Worked example: volume per atom, density, formation energy and minimum direct gap of crystals of space group P-6m2 that contain nitrogen

We look at 10 crystals of space group P-6m2 that contain nitrogen. The table gives their volume per atom, density, formation energy and minimum direct gap. The values were calculated in VASP 6.6.1 with PBE.

\begin{tabular}{lrrrr}
\hline
crystal & volume per atom (Å³) & density (g/cm³) & formation energy (eV/atom) & minimum direct gap (eV) \\
\hline
HfAlN2F & 11.7 & 7.2 & -1.5698 & 1.892 \\
ScGa3N4 & 12.0 & 5.4 & -0.5559 & 0.845 \\
Y5GaN6 & 16.5 & 5.0 & -1.3235 & 0.883 \\
Y2ZrS2N2 & 18.9 & 4.5 & -1.4703 & 0.895 \\
YAlN2 & 14.2 & 4.2 & -1.0575 & 0.318 \\
Sc5GaN6 & 13.2 & 4.0 & -1.5149 & 1.388 \\
Sc2ZrS2N2 & 17.1 & 3.8 & -1.4011 & 0.758 \\
Sc5AlN6 & 13.0 & 3.6 & -1.6661 & 1.478 \\
ScAlN2 & 11.9 & 3.5 & -1.3932 & 1.660 \\
AlBN2 & 10.2 & 2.7 & -0.4468 & 2.906 \\
\hline
\end{tabular}

Y2ZrS2N2 has the largest volume per atom in the table, 18.9 Å³. The smallest volume per atom belongs to AlBN2, with 10.2 Å³. Sort the crystals by minimum direct gap. The volume per atom then mostly falls. So a larger minimum direct gap tends to mean a smaller volume per atom. Compare Y2ZrS2N2 and YAlN2. The minimum direct gap is larger for Y2ZrS2N2, 0.895 eV against 0.318 eV. Still, the volume per atom of Y2ZrS2N2 is larger, 18.9 Å³ against 14.2 Å³. Likewise, Sc5GaN6 does not follow the trend when set beside ScGa3N4. It has a larger minimum direct gap (1.388 eV against 0.845 eV). Yet its volume per atom is larger (13.2 Å³ against 12.0 Å³). The mean volume per atom is 16.5 Å³ for the 3 crystals that contain yttrium. For the others it is 12.7 Å³.